**Exercise: comparing electron affinity, band gap and ionisation energy across films that contain arsenic**

The following table collects the electron affinity, band gap and ionisation energy for 15 films that contain arsenic. Every entry comes from a calculation with HSE06 in VASP. Keep in mind that the geometries come from an earlier relaxation with PBEsol.

| crystal | crystal structure | film | electron affinity (eV) | band gap (eV) | ionisation energy (eV) |
|---|---|---|---|---|---|
| Al4AsP3(010) | Cm | 3.9 Å | 3.522 | 2.9 | 6.42 |
| InAs(110) | zinc blende | 4.3 Å | 3.299 | 2.2 | 5.47 |
| Al2InAsP2(100) | Imm2 | 8.0 Å | 3.877 | 2.0 | 5.90 |
| LiBeAs(100) | P4/nmm | 7.5 Å | 2.523 | 1.9 | 4.47 |
| MgGeAs2(110) | I-42d | 4.2 Å | 4.080 | 1.7 | 5.79 |
| In3SbAsP(010) | Cm | 8.7 Å | 3.591 | 1.7 | 5.27 |
| GaIn4As4P(100) | I-4m2 | 8.4 Å | 3.710 | 1.6 | 5.32 |
| In4SbAsP2(11-20) | – | 9 Å, As at the surface | 3.822 | 1.5 | 5.36 |
| GaAlAs2(11-20) | P3m1 | 6.0 Å | 4.332 | 1.5 | 5.81 |
| AlAs(110) | zinc blende | 14.1 Å | 4.333 | 1.5 | 5.81 |
| Cd2AsCl(11-20) | P3m1 | 8.9 Å | 4.092 | 1.4 | 5.53 |
| Al2GaAs3(100) | I-4m2 | 10.0 Å | 4.269 | 1.4 | 5.65 |
| Al2SbAs(11-20) | R3m | 10.5 Å | 4.343 | 1.1 | 5.39 |
| RuAs2(010) | Pnnm | 12.3 Å | 4.649 | 0.9 | 5.55 |
| Mg5Si5Bi2As8(11-20) | – | 10 Å, Bi at the surface | 4.044 | 0.7 | 4.77 |

Of all the crystals listed, Al4AsP3(010) has the largest band gap, 2.9 eV, while Mg5Si5Bi2As8(11-20) has the smallest, 0.7 eV. Here the two properties run against each other: where the electron affinity is larger, the band gap is usually smaller. An exception appears with AlAs(110) and Mg5Si5Bi2As8(11-20). Although AlAs(110) has the larger electron affinity (4.333 eV against 4.044 eV), its band gap of 1.5 eV is larger than the 0.7 eV of Mg5Si5Bi2As8(11-20).